**Elemental crystals: Debye temperature and shear modulus**

The values below are calculated, not measured. They give the Debye temperature and shear modulus of 13 elemental crystals, from EAM runs in LAMMPS 22 Jul 2025.

```json
[
  {"crystal": "Ru", "structure": "hcp", "elastic Debye temperature (K)": 551.1, "shear modulus (GPa)": 192.4},
  {"crystal": "Ni", "structure": "I4/mmm", "elastic Debye temperature (K)": 464.1, "shear modulus (GPa)": 85.8},
  {"crystal": "Zr", "structure": "fcc", "elastic Debye temperature (K)": 242.2, "shear modulus (GPa)": 27.7},
  {"crystal": "Mg", "structure": "P6_3/mmc", "elastic Debye temperature (K)": 379.1, "shear modulus (GPa)": 18.6},
  {"crystal": "Ti", "structure": "P6/mmm", "elastic Debye temperature (K)": 346.3, "shear modulus (GPa)": 32.3},
  {"crystal": "W", "structure": "bcc", "elastic Debye temperature (K)": 378.9, "shear modulus (GPa)": 158.5},
  {"crystal": "Zr", "structure": "hcp", "elastic Debye temperature (K)": 255.2, "shear modulus (GPa)": 30.8},
  {"crystal": "Ru", "structure": "fcc", "elastic Debye temperature (K)": 573.6, "shear modulus (GPa)": 208.9},
  {"crystal": "Au", "structure": "P6_3/mmc", "elastic Debye temperature (K)": 158.5, "shear modulus (GPa)": 28.0},
  {"crystal": "Fe", "structure": "bcc", "elastic Debye temperature (K)": 466.5, "shear modulus (GPa)": 80.4},
  {"crystal": "Re", "structure": "fcc", "elastic Debye temperature (K)": 377.0, "shear modulus (GPa)": 161.5},
  {"crystal": "Co", "structure": "fcc", "elastic Debye temperature (K)": 391.5, "shear modulus (GPa)": 59.9},
  {"crystal": "W", "structure": "Pm-3n", "elastic Debye temperature (K)": 263.3, "shear modulus (GPa)": 77.0}
]
```

The shear modulus ranges from 18.6 GPa for Mg to 208.9 GPa for Ru (fcc). In most cases, a crystal with a higher Debye temperature also has a higher shear modulus. This is a tendency, not a law. W (Pm-3n) and Mg are a counterexample. With 379.1 K against 263.3 K, Mg has the higher Debye temperature. But its shear modulus is lower: 18.6 GPa, against 77.0 GPa for W (Pm-3n). Mg and W (bcc) are close in Debye temperature, with 379.1 K and 378.9 K. In shear modulus they are far apart, at 18.6 GPa and 158.5 GPa.